For 10 fluorine interstitials in crystals that contain germanium, the gap between filled and empty levels and defect formation energy were calculated with PBE using VASP 6.6.1. The values are given below.

| crystal | crystal structure | defect | gap between filled and empty levels (eV) | defect formation energy (eV) |
|---|---|---|---|---|
| SiGe7 | P3m1 | F interstitial, cell of 33 atoms | 0.0 | −2.0 |
| Ge | P4_32_12 | F interstitial, cell of 25 atoms | 0.0 | −2.0 |
| Si7Ge3 | R3m | F interstitial, cell of 31 atoms | 0.0 | −1.4 |
| Si3GeSn2N8 | Imm2 | F interstitial, cell of 29 atoms | 0.0 | 0.1 |
| Si2GeO6 | C2 | F interstitial, cell of 37 atoms | 0.5 | 0.5 |
| Ge3N4 | I-43d | F interstitial, cell of 29 atoms | 0.0 | 1.1 |
| GeSnO4 | Cmmm | F interstitial, cell of 25 atoms | 1.0 | 1.5 |
| GeO2 | P4_2/mnm | F interstitial, cell of 25 atoms | 1.2 | 3.2 |
| SiGe3O8 | P2 | F interstitial, cell of 25 atoms | 0.8 | 3.8 |
| Si3GeO8 | Cmmm | F interstitial, cell of 25 atoms | 1.3 | 4.3 |

Gap between filled and empty levels and defect formation energy follow each other loosely: the crystals with a larger gap between filled and empty levels are mostly those with a higher defect formation energy. A counterexample is given by the F interstitial in Si2GeO6 and the F interstitial in Ge3N4. Although the F interstitial in Si2GeO6 has the larger gap between filled and empty levels (0.5 eV against 0.0 eV), a lower defect formation energy is obtained for it (0.5 eV against 1.1 eV). The mean gap between filled and empty levels is 1.0 eV for the 5 crystals that contain oxygen and 0.0 eV for all others in the table. Only neutral defects are considered. Their energies are for atoms exchanged with the pure elements.